Computed lattice parameter a, minimum optical phonon frequency, effective hole mass and band gap for crystals of space group F-43m that contain iridium

Using PBEsol in VASP, we computed the lattice parameter a, minimum optical phonon frequency, effective hole mass and band gap of 6 crystals of space group F-43m that contain iridium. The table summarizes what came out.

| crystal | a (Å) | min. optical phonon at Γ (cm⁻¹) | hole mass (mₑ) | band gap (eV) |
|---|---|---|---|---|
| MgTiGaIr | 6.178 | 156.27 | 0.707 | 1.013 |
| MgZrAlIr | 6.395 | 150.77 | 0.617 | 0.988 |
| MgZrInIr | 6.558 | 130.13 | 0.560 | 0.758 |
| TiZnGaIr | 6.100 | 119.15 | 0.493 | 0.334 |
| SrTiGaIr | 6.553 | 118.46 | 0.395 | 0.396 |
| MgZrTlIr | 6.602 | 117.72 | 0.492 | 0.678 |

In most rows, a higher minimum optical phonon frequency is paired with a larger effective hole mass. Treat this as a tendency, not a rule. When SrTiGaIr and MgZrTlIr are compared, the tendency is reversed: SrTiGaIr has the higher minimum optical phonon frequency, 118.46 cm⁻¹ against 117.72 cm⁻¹, yet its effective hole mass is smaller, 0.395 mₑ against 0.492 mₑ.